**Calculated cohesive energies for crystals that contain sulfur**

We consider 12 crystals that contain sulfur. Their cohesive energies were computed in VASP 6.6.1 at the RPA@HF level and are listed below. The structures used here come from an earlier relaxation with r2SCAN. The column for mean atomic mass is taken from the formula alone, not from the calculations.

| crystal | mean atomic mass (u) | cohesive energy (eV/atom) |
|---|---|---|
| ZnCdSeS (Pmm2) | 72.21 | 2.603 |
| TeSO6 (R-3) | 31.96 | 2.711 |
| In2TeS4 (I4/m) | 69.35 | 2.845 |
| SnSeS (I2_12_12_1) | 76.58 | 2.979 |
| MgCdSeS (Pmm2) | 61.94 | 3.015 |
| SiS2 (rutile) | 30.74 | 3.541 |
| AuCSN (R3m) | 63.76 | 3.704 |
| AlCuS2 (R-3m) | 38.66 | 3.811 |
| LiAlS2 (I-42d) | 24.51 | 4.049 |
| LiBS2 (I-42d) | 20.47 | 4.069 |
| Be2AlCuS4 (I-42m) | 29.60 | 4.123 |
| Be4S3O (P-43m) | 18.53 | 4.587 |

On the whole, the cohesive energy is lower where the mean atomic mass is higher. This is a tendency, not a law. Not every pair follows this. AuCSN has a mean atomic mass of 63.76 u, and TeSO6 one of 31.96 u. The cohesive energy of AuCSN is higher, however, at 3.704 eV/atom compared with 2.711 eV/atom. The 3 crystals that contain selenium have a mean cohesive energy of 2.866 eV/atom. For the others, the mean is 3.716 eV/atom.